Copper interstitials and their calculated defect formation energy and maximum shift of a host atom

Below are the defect formation energy and maximum shift of a host atom of 9 copper interstitials. They were calculated with SevenNet-l3i5. The program was SevenNet.

```
crystal   crystal structure                                                                       defect  defect formation energy (eV)  max. shift of a host atom (Å)
SrCd2As2              P-3m1  Cu interstitial, +1.2% biaxial strain in the (0001) plane, cell of 31 atoms                          0.87                            0.3
MgO                wurtzite                                            Cu interstitial, cell of 49 atoms                          3.47                            1.1
SrCeO3                 P3m1  Cu interstitial, −1.5% biaxial strain in the (0001) plane, cell of 46 atoms                          2.16                            0.3
NbFeSb         half-Heusler                                            Cu interstitial, cell of 25 atoms                          1.27                            0.1
In2AsP                P-4m2                                            Cu interstitial, cell of 33 atoms                          0.95                            0.1
La2O3                 P-3m1                                            Cu interstitial, cell of 31 atoms                          3.46                            0.3
Si7Ge                 P-43m                                            Cu interstitial, cell of 33 atoms                          1.19                            0.0
CdO               rock salt                                            Cu interstitial, cell of 33 atoms                          2.77                            0.4
In2Si2O7               C2/m                                            Cu interstitial, cell of 34 atoms                          2.82                            0.7
```

Among these crystals, the defect formation energy is highest for the Cu interstitial in MgO (3.47 eV). It is lowest for the Cu interstitial in SrCd2As2 (0.87 eV). Where the defect formation energy is higher, the maximum shift of a host atom is usually larger too. The Cu interstitial in NbFeSb and the Cu interstitial in SrCd2As2 form an exception. The Cu interstitial in NbFeSb has the higher defect formation energy of the two, with 1.27 eV against 0.87 eV. Its maximum shift of a host atom, however, is smaller, with 0.1 Å against 0.3 Å. Another counterexample involves the Cu interstitial in La2O3 and the Cu interstitial in CdO. Of the two, the Cu interstitial in La2O3 has the higher defect formation energy: 3.46 eV, while the Cu interstitial in CdO has 2.77 eV. Still, the Cu interstitial in La2O3 has a maximum shift of a host atom of 0.3 Å, which is smaller than the 0.4 Å of the Cu interstitial in CdO. Consider the 5 crystals that contain oxygen. Their defect formation energy has a mean of 2.94 eV. The other crystals have a mean defect formation energy of 1.07 eV. The defects are neutral. Their energies are for atoms exchanged with the pure elements.